Defect formation energy and maximum shift of a host atom of germanium vacancies in crystals that contain germanium: calculated values

The table lists the defect formation energy and maximum shift of a host atom of 16 germanium vacancies in crystals that contain germanium, which I calculated with MACE-MPA-0 in MACE.

```
crystal,crystal structure,defect,defect formation energy (eV),max. shift of a host atom (Å)
Ge6Te5Se,Cm,"Ge vacancy (site 2 of 6), cell of 35 atoms",0.07,0.251
Si3Ge2SnC2,R3m,"Ge vacancy (3-fold site), cell of 31 atoms",0.75,0.444
Si3Ge5Sn2,R3m,"Ge vacancy (site 5 of 5), cell of 29 atoms",0.98,2.248
Sc2GeTe3Se,–,"Ge vacancy, sheet, cell of 27 atoms",1.01,0.199
MoSiGe,I4mm,"Ge vacancy, cell of 26 atoms",1.47,0.098
Si10Ge12SnPb,P1,"Ge vacancy (site 6 of 12), cell of 23 atoms",1.58,1.784
Ti2SiGe,Pmmm,"Ge vacancy, cell of 31 atoms",1.80,0.179
SiGe2,P3m1,"Ge vacancy (next to 1 Ge and 3 Si), cell of 23 atoms",1.96,2.049
Si3Ge5,P-43m,"Ge vacancy (next to 4 Ge), cell of 31 atoms",2.09,0.327
Si5Ge4Sn,Imm2,"Ge vacancy (next to 2 Ge and 2 Si), cell of 49 atoms",2.16,0.464
Ge2Sn,P3m1,"Ge vacancy (site 7 of 8), cell of 35 atoms",2.26,0.622
Si3Ge2,Imm2,"Ge vacancy (site 4 of 4), cell of 29 atoms",2.30,0.374
SiGe,Cm,"Ge vacancy (site 3 of 5), cell of 29 atoms",2.54,0.338
Si8Ge3Sn,P3m1,"Ge vacancy (site 2 of 3), cell of 35 atoms",2.72,0.340
SiGeO4,Cmmm,"Ge vacancy, cell of 23 atoms",10.10,0.120
In2Ge2O7,Fd-3m,"Ge vacancy, cell of 43 atoms",10.26,0.398
```

Knowing the defect formation energy of a crystal here says little about its maximum shift of a host atom. The largest maximum shift of a host atom I found is that of the Ge vacancy in Si3Ge5Sn2 (2.248 Å). The smallest maximum shift of a host atom is that of the Ge vacancy in MoSiGe (0.098 Å).

The defects are neutral, and their energies refer to atoms exchanged with the pure elements.